### Computed effective hole mass and volume per atom of selected crystals that contain selenium

For 9 crystals that contain selenium, the effective hole mass and volume per atom were calculated with PBEsol using GPAW. The results are given in the table. Mean atomic masses were computed from the formula of each crystal and are not results of the calculations.

```
crystal             hole mass (mₑ)  mean atomic mass (u)  volume per atom (Å³)
ZnCd2SeS2 (Imm2)             0.246                 72.22                 23.75
MgCd2Se3 (P3m1)              0.243                 81.01                 27.38
NaLiY2Se4 (Cm)               0.378                 65.45                 23.44
SrAlGaSe4 (P4/nbm)           0.690                 71.46                 26.04
Mg3HgSeS3 (P3m1)             0.427                 56.08                 24.17
Zn3HgSe4 (Cm)                0.154                 89.08                 23.87
MnZn3Te3Se (Amm2)            0.198                 89.11                 26.82
Zn6SeS5 (P3m1)               0.405                 52.63                 19.73
Zn5TeSeS3 (C222)             0.350                 62.97                 21.37
```

The effective hole mass ranges from 0.154 mₑ for Zn3HgSe4 to 0.690 mₑ for SrAlGaSe4. For most pairs of crystals in the table, the one with the higher mean atomic mass has the smaller effective hole mass. SrAlGaSe4 and Zn6SeS5 do not follow this trend. SrAlGaSe4 has the higher mean atomic mass (71.46 u against 52.63 u), but its effective hole mass is larger (0.690 mₑ against 0.405 mₑ). ZnCd2SeS2 and SrAlGaSe4 have nearly the same mean atomic mass (72.22 u and 71.46 u) but clearly different values of effective hole mass (0.246 mₑ and 0.690 mₑ). Averaged over the 5 crystals that contain zinc, the effective hole mass is 0.271 mₑ, while the other crystals give a mean of 0.434 mₑ.

Calculations of this kind do not establish whether all of these crystals can be synthesized. Some of them exist only as computed structures.